**Calculated density and volume per atom of crystals of space group Pm**

The table lists the density and volume per atom of 7 crystals of space group Pm, calculated with PET-MAD-S 1.6 in UPET. The mean atomic mass requires no calculation beyond the formula and is given for reference.

| crystal | mean atomic mass (u) | density (g/cm³) | volume per atom (Å³) |
|---|---|---|---|
| AlB3N4 | 14 | 3.150 | 7.61 |
| YSc4AlN6 | 32 | 4.575 | 11.49 |
| MgZnO2 | 30 | 4.280 | 11.80 |
| TaGe | 127 | 11.799 | 17.84 |
| AlAgSe2 | 73 | 5.352 | 22.71 |
| Ta3VSe10 | 99 | 6.039 | 27.17 |
| Cd3HgSe4 | 107 | 6.093 | 29.08 |

Volume per atom and mean atomic mass broadly go together in this set, with a larger volume per atom usually matched by a higher mean atomic mass. The tendency does not hold for Ta3VSe10 and TaGe. Although Ta3VSe10 has a larger volume per atom (27.17 Å³, against 17.84 Å³ for TaGe), its mean atomic mass of 99 u is lower than the 127 u of TaGe. Of the crystals listed, 3 contain selenium. Their mean volume per atom is 26.32 Å³, while that of the others is 12.19 Å³.